## Crystals of space group C222 that contain oxygen: lattice parameter b, minimum direct gap and lattice parameter a

For 8 crystals of space group C222 that contain oxygen, the lattice parameter b, minimum direct gap and lattice parameter a were calculated with PBE using CP2K 2026.2, and the results are given below.

```
crystal,b (Å),minimum direct gap (eV),a (Å)
ZrSi3O8,9.1347,4.413,5.17
TiSi2O6,9.4892,4.073,5.17
TiGe2O6,9.8084,3.855,5.45
Zr2GeO6,10.2012,4.606,6.12
ZrGe2O6,10.3187,4.066,5.49
ZrHf2GeO8,10.4067,3.740,5.54
ZrHf2TiO8,10.4571,2.970,5.58
Zr3HfO8,10.7794,4.038,5.69
```

For most crystals in the table, a larger lattice parameter a is accompanied by a larger lattice parameter b. One deviation is found for Zr2GeO6 and ZrHf2GeO8. The lattice parameter a is 6.12 Å for Zr2GeO6 and 5.54 Å for ZrHf2GeO8, while the lattice parameter b is 10.2012 Å and 10.4067 Å, so the lattice parameter b of Zr2GeO6 is smaller despite its larger lattice parameter a.